What follows is a table of 10 crystals of space group R32 that contain oxygen. The band gaps in it were calculated at the HSE06 level with VASP 6.6.1. The crystal structures were relaxed beforehand with r2SCAN, not with the method used for these values. Unlike the other columns, the mean atomic mass is simply worked out from the formula.

| crystal | mean atomic mass (u) | band gap (eV) |
|---|---|---|
| SrAl2B2O7 | 22.9 | 6.390 |
| ScAlO3 | 24.0 | 6.307 |
| ScGaO3 | 32.5 | 5.665 |
| SrZrAl2O6 | 32.9 | 5.045 |
| MgHfAl2O6 | 35.3 | 5.446 |
| SrTiGa2O6 | 37.1 | 3.149 |
| LaYSc2O6 | 41.4 | 5.637 |
| ScInO3 | 41.6 | 4.472 |
| BaHfAl2O6 | 46.6 | 4.686 |
| Ba6Ni5O15 | 52.2 | 2.462 |

On the whole, band gap and mean atomic mass move in opposite directions here. Where the band gap is larger, the mean atomic mass is usually lower. Compare LaYSc2O6 with SrZrAl2O6. Although LaYSc2O6 has the larger band gap, 5.637 eV against 5.045 eV, its mean atomic mass of 41.4 u is higher than that of SrZrAl2O6, 32.9 u.